Calculated volume per atom and lattice parameter c of crystals of space group Cmm2 that contain arsenic

The table below lists the calculated volume per atom and lattice parameter c of 6 crystals of space group Cmm2 that contain arsenic. All values were obtained with PET-MAD-S 1.6 in UPET.

| crystal | volume per atom (Å³) | c (Å) |
|---|---|---|
| AlGa3As2N2 | 16.3 | 5.15 |
| Cu3AsSe2S2 | 19.7 | 5.39 |
| AlIn3As2N2 | 19.8 | 5.46 |
| AlGa3As2P2 | 21.6 | 5.57 |
| TaCu3As2I2 | 25.4 | 5.97 |
| Al3GaSb2As2 | 26.0 | 5.97 |

The volume per atom and the lattice parameter c tend to rise together: a larger volume per atom usually comes with a larger lattice parameter c.